The maximum atomic spin moment and maximum atomic orbital moment of 12 crystals of space group P4/mmm are given below. These values come from calculations with PBEsol+SOC in VASP 6.6.1. The geometries used here come from an earlier relaxation with r2SCAN. The calculations do not produce the mean atomic mass. That value is fixed by the composition of each crystal.

| crystal | max. spin moment of an atom (μB) | max. orbital moment of an atom (μB) | mean atomic mass (u) |
|---|---|---|---|
| TiCrN2 | 2.4 | 0.036 | 31.97 |
| SrMnO2 | 2.7 | 0.032 | 43.64 |
| SrLaFe2O5 | 3.2 | 0.039 | 46.47 |
| MnAlCo2 | 2.8 | 0.021 | 49.95 |
| Ba2TiRuO6 | 0.5 | 0.011 | 51.96 |
| HfNbV2N4 | 1.0 | 0.015 | 53.66 |
| AlGaFe2Co4 | 2.7 | 0.052 | 55.52 |
| Al6Co3PtRu2 | 0.3 | 0.011 | 61.33 |
| FeNi2Pt | 3.0 | 0.079 | 92.08 |
| Ga2CoIr | 0.4 | 0.015 | 97.65 |
| CoPt | 1.8 | 0.098 | 127.01 |
| VAu3 | 1.6 | 0.015 | 160.46 |

The maximum atomic spin moment and the maximum atomic orbital moment go roughly hand in hand here. A larger maximum atomic spin moment generally comes with a larger maximum atomic orbital moment. MnAlCo2 and CoPt run against this tendency. Although MnAlCo2 has the larger maximum atomic spin moment (2.8 μB, compared with 1.8 μB for CoPt), its maximum atomic orbital moment of 0.021 μB is smaller than the 0.098 μB of CoPt.